### Band gap and effective electron mass of crystals of space group Pm-3m

Here we look at 6 crystals of space group Pm-3m. For each one, the table gives the band gap and effective electron mass, calculated with PBE+D3(BJ) using PySCF. The atomic positions and cell shapes come from an earlier relaxation with PBEsol.

```json
[
  {"crystal": "Ba4SeS3", "band gap (eV)": 2.1, "electron mass (mₑ)": 0.39},
  {"crystal": "Sr4Te3S", "band gap (eV)": 2.0, "electron mass (mₑ)": 0.30},
  {"crystal": "Ba4Se3S", "band gap (eV)": 2.0, "electron mass (mₑ)": 0.37},
  {"crystal": "Li8Se3O", "band gap (eV)": 2.5, "electron mass (mₑ)": 0.46},
  {"crystal": "Li8SeO3", "band gap (eV)": 2.8, "electron mass (mₑ)": 0.52},
  {"crystal": "Sr4TeS3", "band gap (eV)": 2.4, "electron mass (mₑ)": 0.37}
]
```

As a rule, crystals with a larger band gap also have a larger effective electron mass, though the rule does not hold in every case. Sr4TeS3 does not follow this pattern. Its band gap of 2.4 eV is larger than the 2.1 eV of Ba4SeS3, yet its effective electron mass, 0.37 mₑ, is smaller than that of Ba4SeS3 (0.39 mₑ). The crystal with the largest effective electron mass is Li8SeO3 (0.52 mₑ), and the one with the smallest effective electron mass is Sr4Te3S (0.30 mₑ). With PBE+D3(BJ), calculated band gaps are usually somewhat smaller than measured ones.